Results for germanium vacancies in crystals that contain germanium: outward shift of the neighbours and maximum shift of a host atom

Calculations with GFN1-xTB in tblite 0.8.0 yield the outward shift of the neighbours and maximum shift of a host atom of the 15 germanium vacancies in crystals that contain germanium in the table.

```
crystal	crystal structure	defect	mean outward shift of neighbours (Å)	max. shift of a host atom (Å)
Si2Ge5Sn	P3m1	Ge vacancy (site 2 of 5), cell of 31 atoms	0.58	0.902
GeC	P-6m2	Ge vacancy, cell of 35 atoms	0.23	0.229
Si2GeC	P3m1	Ge vacancy, +2% biaxial strain in the (0001) plane, cell of 35 atoms	0.17	0.378
Si2Ge3Sn	Imm2	Ge vacancy (next to 2 Ge and 2 Si), cell of 29 atoms	0.10	0.436
Ge9Sn	R3m	Ge vacancy (site 6 of 9), cell of 29 atoms	-0.08	0.116
SiGe5	R3	Ge vacancy (site 6 of 6), cell of 23 atoms	-0.08	0.125
Si3Ge7	R3m	Ge vacancy (site 5 of 7), cell of 39 atoms	-0.13	0.146
Si7Ge3	C2	Ge vacancy (site 2 of 2), cell of 39 atoms	-0.45	0.591
Si6GeSn	R3m	Ge vacancy, cell of 31 atoms	-0.46	1.359
GeSn	P2_1/m	Ge vacancy (next to 4 Sn), cell of 23 atoms	-0.54	1.165
Si6Ge5Sn	P3m1	Ge vacancy (site 4 of 5), cell of 35 atoms	-0.61	2.334
Si5Ge6Sn	P3m1	Ge vacancy (site 4 of 6), cell of 35 atoms	-0.63	2.140
SiGe3	P3m1	Ge vacancy (site 5 of 9), cell of 35 atoms	-0.65	2.483
Ge2Sn	P3m1	Ge vacancy (next to 4 Ge), cell of 23 atoms	-0.69	2.656
SiGeSn2	P3m1	Ge vacancy (next to 4 Sn), cell of 31 atoms	-0.71	0.794
```

- As a tendency, crystals whose outward shift of the neighbours is larger have a smaller maximum shift of a host atom.
- The tendency does not hold for the Ge vacancy in Si2Ge5Sn and the Ge vacancy in Si3Ge7: the outward shift of the neighbours of the Ge vacancy in Si2Ge5Sn is larger (0.58 Å against −0.13 Å), but its maximum shift of a host atom, 0.902 Å, is larger than that of the Ge vacancy in Si3Ge7, 0.146 Å.
- Also contrary to the tendency, the Ge vacancy in Si6Ge5Sn has a larger outward shift of the neighbours than the Ge vacancy in SiGeSn2, −0.61 Å compared with −0.71 Å, while its maximum shift of a host atom, at 2.334 Å, is larger than the 0.794 Å found for the Ge vacancy in SiGeSn2.
- The maximum shift of a host atom of the Ge vacancy in Ge2Sn, 2.656 Å, is the largest in the table, and that of the Ge vacancy in Ge9Sn, 0.116 Å, is the smallest.